We ran mBJ calculations in VASP on 12 crystals that contain zinc, and the table shows the resulting band gap, effective hole mass and effective electron mass. Before these calculations, all structures were relaxed with r2SCAN.

\begin{tabular}{lrrr}
\hline
crystal & band gap (eV) & hole mass (mₑ) & electron mass (mₑ) \\
\hline
Zn6Te5S (P31m) & 2.244 & 0.39 & 0.21 \\
Zn3TeSe2 (P6\_3mc) & 1.860 & 0.43 & 0.19 \\
Sc2ZnSe4 (spinel) & 1.071 & 0.44 & 0.33 \\
MgSc4ZnSe8 (F-43m) & 1.439 & 0.50 & 0.42 \\
HfZnN2 (I4\_1/amd) & 1.977 & 0.64 & 0.44 \\
MgZn3Cd4O8 (P1) & 1.917 & 1.01 & 0.31 \\
MgZn3Cd2O6 (P1) & 2.255 & 1.26 & 0.34 \\
ZnTlF3 (cubic perovskite) & 5.229 & 1.94 & 0.54 \\
ZnCO3 (R-3c) & 6.108 & 1.97 & 0.89 \\
ZnCd3Si2Ge2O12 (P1) & 3.787 & 2.00 & 0.34 \\
ScZnInO4 (R3m) & 3.342 & 2.13 & 0.40 \\
Mg7ZnO8 (P2/m) & 5.747 & 2.67 & 0.44 \\
\hline
\end{tabular}

There is a general tendency for the band gap to be larger in crystals whose effective hole mass is larger, with some exceptions. One exception to this is MgSc4ZnSe8, which has a larger effective hole mass than Zn6Te5S (0.50 mₑ against 0.39 mₑ), yet its band gap of 1.439 eV is smaller than the 2.244 eV of Zn6Te5S. The same happens with ScZnInO4 and ZnTlF3: although the effective hole mass of ScZnInO4 is larger (2.13 mₑ compared with 1.94 mₑ), the band gap of ScZnInO4 is smaller, at 3.342 eV against 5.229 eV for ZnTlF3.